**Crystals that contain oxygen and their minimum direct gaps**

The table below lists the minimum direct gaps of 10 crystals that contain oxygen, calculated with RPBE in VASP. All structures had first been relaxed with a separate method, r2SCAN. The formula alone determines the mean atomic mass, so that column is not a result of the calculations.

```
crystal            mean atomic mass (u)  minimum direct gap (eV)
HfTi2Pb3O9 (Cmmm)                 69.32                    2.189
ZrTiO4 (Pmma)                     33.85                    2.213
Sr2ZrTiO6 (Fm-3m)                 41.03                    2.466
YNbO4 (Cmmm)                      40.97                    2.516
TaNbO5 (Pmn2_1)                   50.55                    2.910
K3NbO8 (I-42m)                    28.18                    3.008
YAlGaInO6 (R3)                    39.64                    3.059
SnSiO4 (C222_1)                   35.13                    3.264
NaPO3 (R-3c)                      20.39                    4.026
ZrSi3O8 (P3)                      25.29                    5.254
```

Among these crystals, HfTi2Pb3O9 has the smallest minimum direct gap (2.189 eV) and ZrSi3O8 the largest (5.254 eV). Where the minimum direct gap is larger, the mean atomic mass is usually lower. One pair that goes against it is TaNbO5 (minimum direct gap 2.910 eV, mean atomic mass 50.55 u) and ZrTiO4 (minimum direct gap 2.213 eV, mean atomic mass 33.85 u). TaNbO5 has the larger minimum direct gap, yet its mean atomic mass is higher. SnSiO4 and K3NbO8 also break the trend. Of the two, SnSiO4 has the larger minimum direct gap, 3.264 eV compared with 3.008 eV, yet its mean atomic mass, 35.13 u, is higher than that of K3NbO8, 28.18 u. Take the 3 crystals that contain titanium. Their mean minimum direct gap is 2.289 eV, against 3.434 eV for the others. HfTi2Pb3O9 and ZrTiO4 have nearly the same minimum direct gap (2.189 eV and 2.213 eV), but their mean atomic mass differs clearly: 69.32 u against 33.85 u.